Each row gives the maximum zone-centre phonon frequency without LO shift, volume per atom and minimum optical phonon frequency of one of 10 crystals of space group P-6m2, as calculated with PBE+D3(BJ) in VASP.

| crystal | max. phonon at Γ, no LO shift (cm⁻¹) | volume per atom (Å³) | min. optical phonon at Γ (cm⁻¹) |
|---|---|---|---|
| GeSiC2 | 920.52 | 14.47 | 47.79 |
| Al2B2AsPN2 | 1010.66 | 14.51 | −102.32 |
| Mo3SnS8 | 450.23 | 18.34 | 15.72 |
| TaMoSe2S2 | 390.52 | 19.22 | 24.11 |
| TaSnS4 | 382.23 | 20.30 | −25.79 |
| TaNbW2Se8 | 314.15 | 20.56 | 15.05 |
| ScNbSe4 | 280.14 | 22.25 | 16.91 |
| LuNbSe4 | 265.43 | 23.29 | 14.34 |
| ScNbTe4 | 240.78 | 26.94 | 23.41 |
| GaTe | 282.03 | 29.82 | 20.25 |

Maximum zone-centre phonon frequency without LO shift and volume per atom tend to move in opposite directions in this table. An exception: GaTe, with maximum zone-centre phonon frequency without LO shift 282.03 cm⁻¹, has a volume per atom of 29.82 Å³, while LuNbSe4, with maximum zone-centre phonon frequency without LO shift 265.43 cm⁻¹, has 23.29 Å³. So GaTe has the higher maximum zone-centre phonon frequency without LO shift, but its volume per atom is larger. ScNbSe4 (maximum zone-centre phonon frequency without LO shift 280.14 cm⁻¹) and GaTe (maximum zone-centre phonon frequency without LO shift 282.03 cm⁻¹) are close in maximum zone-centre phonon frequency without LO shift but differ clearly in volume per atom, 22.25 Å³ against 29.82 Å³. The table reports imaginary phonon frequencies as negative values. If one occurs, the structure is not stable in the form considered.